Crystals that contain oxygen: mean nearest-neighbour distance, band gap and density

For 17 crystals that contain oxygen, the mean nearest-neighbour distance, band gap and density were computed at the HSE06 level with VASP 6.6.1. The results are collected in the table. The mean atomic mass is not a result of the calculations but follows directly from the formula.

```
crystal             structure  mean nearest-neighbour distance (Å)  band gap (eV)  mean atomic mass (u)  density (g/cm³)
Ag2HgSiTe3O                Cm                                2.292            1.1                 105.4             6.08
Hf3SnO8                 I-42m                                2.022            5.6                  65.2             9.81
Ba2TaAsO6               Fm-3m                                2.192            3.3                  62.7             7.36
LaCuO2               P6_3/mmc                                1.971            3.9                  58.6             5.38
Ba2TaAlO6               Fm-3m                                2.145            5.2                  57.9             7.63
HfGeO4               I4_1/amd                                1.798            6.3                  52.5             7.61
LaGaO3       cubic perovskite                                2.097            4.8                  51.3             7.33
SnO2                       P1                                1.929            4.1                  50.2             3.00
KInO2                    R-3m                                2.264            2.0                  46.5             4.57
ZnSnO3                    R3c                                2.012            3.2                  46.4             6.84
LaLuAl2O6              P4/mmm                                2.000            4.7                  46.4             7.49
ZnAgAsO4                  I-4                                1.833            2.8                  44.6             4.86
Mg4Se3O                 Pm-3m                                2.620            2.5                  43.8             4.04
SrGeTeO6                 P312                                1.974            5.2                  42.6             5.25
SiGeO4                  F-43m                                1.620            6.4                  27.5             2.45
Mg2SiGeO6                C2/m                                1.866            5.7                  24.5             4.75
K2CO3                P6_3/mcm                                1.788            6.0                  23.0             2.50
```

The band gap ranges from 1.1 eV for Ag2HgSiTe3O to 6.4 eV for SiGeO4. Crystals with a larger mean nearest-neighbour distance tend to have a smaller band gap. This tendency is not followed by Ba2TaAlO6 and ZnAgAsO4. Although Ba2TaAlO6 has the larger mean nearest-neighbour distance (2.145 Å against 1.833 Å), its band gap is larger (5.2 eV against 2.8 eV). Also inconsistent with the tendency are the values for Hf3SnO8 and SnO2. The band gap of Hf3SnO8 is larger (5.6 eV against 4.1 eV), even though Hf3SnO8 has the larger mean nearest-neighbour distance (2.022 Å against 1.929 Å). For the 4 crystals that contain germanium, the band gap averages 5.9 eV, whereas the remaining crystals average 3.8 eV.